Crystals of space group P-4m2: band gaps

This entry collects the band gaps of 13 crystals of space group P-4m2. The values are results of revPBE calculations performed with FLEUR MaX-R8.1. Before these calculations, the structures were relaxed with a different method, PBE. The column of mean atomic mass is derived from the chemical formulae rather than from the calculations.

| crystal | mean atomic mass (u) | band gap (eV) |
|---|---|---|
| GaInAs2 | 83.60 | 0.000 |
| Hg2TeSe | 151.94 | 0.000 |
| Ge3Sn | 84.15 | 0.000 |
| MnFe3CoNi3 | 57.19 | 0.000 |
| In2AsP | 83.88 | 0.000 |
| Ge3C | 57.48 | 0.000 |
| Ti2Pt2SiGe | 97.77 | 0.882 |
| HfGeO4 | 52.52 | 1.035 |
| LaNbO4 | 49.30 | 1.397 |
| GaAlP2 | 39.66 | 1.698 |
| YTaO4 | 55.64 | 2.466 |
| Zr3HfO8 | 48.35 | 4.158 |
| ZrHfO4 | 55.62 | 4.282 |

With respect to mean atomic mass, LaNbO4 and Zr3HfO8 are almost alike, at 49.30 u and 48.35 u. With respect to band gap, they are not: 1.397 eV against 4.158 eV. Crystals with a higher mean atomic mass tend, on the whole, to have a smaller band gap. The tendency does not hold for Ti2Pt2SiGe and MnFe3CoNi3. With a mean atomic mass of 97.77 u, Ti2Pt2SiGe lies above MnFe3CoNi3 at 57.19 u, yet the band gap of Ti2Pt2SiGe is larger, with 0.882 eV against 0.000 eV.